### Ionisation energy, band gap and mean nearest-neighbour distance across films with (11-20) faces that contain antimony

Take 9 films with (11-20) faces that contain antimony. Their ionisation energy, band gap and mean nearest-neighbour distance, as listed below, were obtained from r2SCAN calculations in the unnamed plane-wave code.

\begin{tabular}{lrrrrr}
\hline
crystal & crystal structure & film & ionisation energy (eV) & band gap (eV) & mean nearest-neighbour distance (Å) \\
\hline
LiSbO3(11-20) & R-3 & 5.2 Å & 7.3 & 2.567 & 1.9364 \\
BaSb2O6(11-20) & P-31m & 10.8 Å & 7.3 & 2.953 & 2.0293 \\
Ga4SbAsP2(11-20) & R3m & 4.1 Å & 5.5 & 1.911 & 2.3456 \\
Ga4Sb2AsP(11-20) & – & 8 Å, P at the surface & 5.0 & 1.101 & 2.4475 \\
Ga2SbAs(11-20) & R3m & 10.4 Å & 4.9 & 0.771 & 2.4924 \\
Li4CuAuSb2(11-20) & R3m & 11.3 Å & 3.6 & 0.315 & 2.6394 \\
AlIn4Sb3As2(11-20) & R3m & 9.0 Å & 5.0 & 1.135 & 2.6622 \\
GaHgSbTe(11-20) & R3m & 11.1 Å & 5.0 & 0.886 & 2.6660 \\
GaInSb2(11-20) & P3m1 & 6.8 Å & 5.1 & 0.729 & 2.6925 \\
\hline
\end{tabular}

In the table, BaSb2O6(11-20) has the largest band gap. That value is 2.953 eV. At the other end sits Li4CuAuSb2(11-20), with 0.315 eV. Now compare the ionisation energy with the band gap. Crystals whose ionisation energy is higher mostly have a larger band gap too. This is a tendency, not a strict rule. GaInSb2(11-20) and Ga4Sb2AsP(11-20) break the pattern. The ionisation energy of GaInSb2(11-20) is higher: 5.1 eV against 5.0 eV. But its band gap is smaller: 0.729 eV against 1.101 eV.